Notes on band gaps in crystals of space group Fm-3m that contain oxygen

Calculated band gaps for 10 crystals of space group Fm-3m that contain oxygen (PBE, SIESTA). Structures were relaxed beforehand with PBEsol. Mean atomic masses were taken from the formulae and are not outputs of the runs.

```json
[
  {"crystal": "Sr2ZrGeO6", "band gap (eV)": 4.29, "mean atomic mass (u)": 43.51},
  {"crystal": "Sr2ZrSnO6", "band gap (eV)": 4.22, "mean atomic mass (u)": 48.12},
  {"crystal": "Sr2ZrPbO6", "band gap (eV)": 2.57, "mean atomic mass (u)": 56.97},
  {"crystal": "La2TiZnO6", "band gap (eV)": 2.54, "mean atomic mass (u)": 48.71},
  {"crystal": "HfTiPb2O6", "band gap (eV)": 2.44, "mean atomic mass (u)": 73.68},
  {"crystal": "CaTi2SnO6", "band gap (eV)": 1.41, "mean atomic mass (u)": 35.05},
  {"crystal": "BaSrW2O6", "band gap (eV)": 0.00, "mean atomic mass (u)": 68.86},
  {"crystal": "La2TiFeO6", "band gap (eV)": 0.00, "mean atomic mass (u)": 47.75},
  {"crystal": "Ba2TaSnO6", "band gap (eV)": 0.00, "mean atomic mass (u)": 67.03},
  {"crystal": "CaLaMn2O6", "band gap (eV)": 0.00, "mean atomic mass (u)": 38.49}
]
```

In this table the mean atomic mass and the band gap show no clear relation. Replacing one element by the next one down its group lowers the band gap each time: Sr2ZrGeO6 4.29 eV, Sr2ZrSnO6 4.22 eV, Sr2ZrPbO6 2.57 eV.